Calculated volumes per atom of crystals that contain silicon

This table covers 18 crystals that contain silicon. Its columns give the volumes per atom, computed with PBEsol using VASP 6.6.1. The mean atomic mass needs no calculation of this kind. You can read it off the formula.

```
crystal                volume per atom (Å³)  mean atomic mass (u)
RuSiO4 (I4_1md)                         9.1                 32.19
Li2CdSiO4 (Pmm2)                        9.3                 27.30
Si2SnCO8 (Pm)                          10.7                 26.24
Co3Si2 (P-6m2)                         11.5                 46.59
NiSi2 (CdI2 type)                      12.4                 38.29
VCo2Si6 (P-3m1)                        13.3                 37.48
Ni4Pt3IrSi8 (Pm)                       13.3                 77.31
NbW2MoSi8 (Cmmm)                       13.6                 65.10
Nb5SiB2 (I4/mcm)                       13.9                 64.28
TiNbSi4 (P2_1/m)                       14.3                 42.19
Pd3IrSi4 (Pm)                          14.4                 77.98
Ti6TaNbSi8 (Cmmm)                      14.5                 49.11
ZrIrMo2Si4 (Pm)                        14.7                 73.46
Ce4Fe2IrRuSi4 (I-42m)                  18.4                 89.82
Si3Ge (P2_1/m)                         20.6                 39.22
Si7Sn5 (Cm)                            25.5                 65.85
La5Si3 (I4/mcm)                        26.6                 97.35
BaSiSb2 (P3m1)                         34.0                102.23
```

Put the mean atomic mass next to the volume per atom. Where the mean atomic mass is higher, the volume per atom is mostly larger as well. Compare Ni4Pt3IrSi8 with Si3Ge. The mean atomic mass is 77.31 u for Ni4Pt3IrSi8 and 39.22 u for Si3Ge. The volume per atom is 13.3 Å³ for Ni4Pt3IrSi8 and 20.6 Å³ for Si3Ge. So here the trend breaks, since the volume per atom of Ni4Pt3IrSi8 is smaller.